Calculations with PET-OMAD-S, carried out in UPET, provide the mean nearest-neighbour distance, density and formation energy of the 10 crystals of space group P-43m listed below. The mean atomic mass listed in the table is obtained from the formula and not from the calculations.

| crystal | mean atomic mass (u) | mean nearest-neighbour distance (Å) | density (g/cm³) | formation energy (eV/atom) |
|---|---|---|---|---|
| K3Li5S4 | 23.35 | 2.72 | 1.7 | -1.0419 |
| Li4Zn3CdAs4 | 53.00 | 2.56 | 5.0 | -0.4888 |
| Nb2Cd3P4 | 71.88 | 2.48 | 5.6 | -0.0739 |
| Zn3BeSe4 | 65.13 | 2.32 | 5.2 | -0.6942 |
| ZnBe3Se4 | 51.04 | 2.26 | 4.7 | -0.7569 |
| Zr3HfC4 | 62.53 | 2.17 | 6.5 | -0.2196 |
| Be4SeS3 | 26.40 | 2.12 | 3.0 | -1.0268 |
| Mg4ZrN4 | 27.16 | 2.11 | 3.4 | -0.8235 |
| ZnGa3N4 | 41.32 | 1.95 | 6.0 | -0.3133 |
| ScAl3N4 | 22.74 | 1.93 | 3.3 | -1.4641 |

A tendency is apparent: where the density is higher, the formation energy is usually higher as well. One exception is Zn3BeSe4, compared with Li4Zn3CdAs4. Although the density of Zn3BeSe4 is higher (5.2 g/cm³ against 5.0 g/cm³), its formation energy (-0.6942 eV/atom) is lower than that of Li4Zn3CdAs4 (-0.4888 eV/atom).